The table below contains 8 crystals that contain oxygen, together with their refractive index, band gap, density and static permittivity as calculated in VASP with PBEsol.

```
crystal           long-wavelength refractive index  band gap (eV)  density (g/cm³)  static relative permittivity
ZrHf3O8 (P-42m)                               2.29           4.36              9.6                          60.8
La2MgGeO6 (R-3)                               2.18           4.44              6.7                          27.3
BaBiClO2 (Cmcm)                               2.08           3.22              6.4                          13.4
Si3SnO8 (P2/m)                                1.94           2.98              5.2                          11.7
Ca2CdO3 (P-3m1)                               2.10           2.39              5.0                          15.9
LiAsO3 (R-3)                                  1.90           3.65              4.5                          10.5
Mg2GeO4 (spinel)                              1.84           3.23              4.4                           8.4
TiO2 (P3_121)                                 1.91           3.39              2.2                           8.1
```

The static permittivity is highest for ZrHf3O8, at 60.8, and lowest for TiO2, at 8.1. On the whole, a higher refractive index goes together with a higher static permittivity in this table. One exception concerns TiO2 and LiAsO3. The refractive index is higher for TiO2 (1.91) than for LiAsO3 (1.90), while the static permittivity of TiO2, at 8.1, is lower than that of LiAsO3, at 10.5.